For 9 films with (10-10) faces I computed electron affinity and ionisation energy at the LDA level in VASP. The table gives the values. For the structures, I used those obtained earlier by relaxation with r2SCAN.

```
crystal,crystal structure,film,electron affinity (eV),ionisation energy (eV)
Na3P(10-10),P6_3/mmc,4.3 Å,2.4,2.45
CsCdBr3(10-10),P6_3/mmc,13.2 Å,3.1,5.95
ZrHfC2(10-10),R-3m,3.8 Å,3.6,3.87
SiGe(10-10),wurtzite,"16.9 Å, H-capped",3.8,4.36
GeSn(10-10),wurtzite,"11.2 Å, H-capped",4.2,4.48
ZnPbSeS(10-10),P6_3mc,10.2 Å,4.3,5.47
Ga6SbAs5(10-10),P31m,18.2 Å,4.4,4.94
CdS(10-10),wurtzite,10.7 Å,4.8,6.16
LiAgCl2(10-10),R-3m,6.4 Å,5.0,6.16
```

I find the largest electron affinity for LiAgCl2(10-10) (5.0 eV) and the smallest for Na3P(10-10) (2.4 eV). In most cases I see a higher ionisation energy go along with a larger electron affinity. GeSn(10-10) and CsCdBr3(10-10) are an exception. GeSn(10-10) has the larger electron affinity (4.2 eV against 3.1 eV). Yet its ionisation energy is lower, at 4.48 eV against 5.95 eV.